Below are the minimum direct gap, electron affinity and ionisation energy of 6 films with (11-20) faces that contain oxygen. All values come from RPBE calculations run in SIESTA 5.4.2. Relaxation of the structures had been done with PBEsol before this step.

```json
[
  {"crystal": "AlGaO3(11-20)", "crystal structure": "R3c", "film": "7.3 Å", "minimum direct gap (eV)": 2.3, "electron affinity (eV)": 4.5, "ionisation energy (eV)": 6.86},
  {"crystal": "MgScGaO4(11-20)", "crystal structure": "R3m", "film": "6.6 Å", "minimum direct gap (eV)": 3.4, "electron affinity (eV)": 2.2, "ionisation energy (eV)": 5.62},
  {"crystal": "TaCuO3(11-20)", "crystal structure": "R-3c", "film": "10.3 Å", "minimum direct gap (eV)": 1.3, "electron affinity (eV)": 4.2, "ionisation energy (eV)": 5.47},
  {"crystal": "LaMg2TaO6(11-20)", "crystal structure": "R-3", "film": "11.1 Å", "minimum direct gap (eV)": 4.0, "electron affinity (eV)": 1.5, "ionisation energy (eV)": 5.44},
  {"crystal": "LaLuY2O6(11-20)", "crystal structure": "P3m1", "film": "7.4 Å", "minimum direct gap (eV)": 3.3, "electron affinity (eV)": 0.7, "ionisation energy (eV)": 3.85},
  {"crystal": "NaScO2(11-20)", "crystal structure": "R-3m", "film": "4.7 Å", "minimum direct gap (eV)": 2.7, "electron affinity (eV)": 1.1, "ionisation energy (eV)": 3.78}
]
```

Crystals with a larger electron affinity mostly have a higher ionisation energy as well, though not in every case. Against this trend, TaCuO3(11-20) has a larger electron affinity than MgScGaO4(11-20) (4.2 eV and 2.2 eV), but its ionisation energy of 5.47 eV is lower than the 5.62 eV of MgScGaO4(11-20).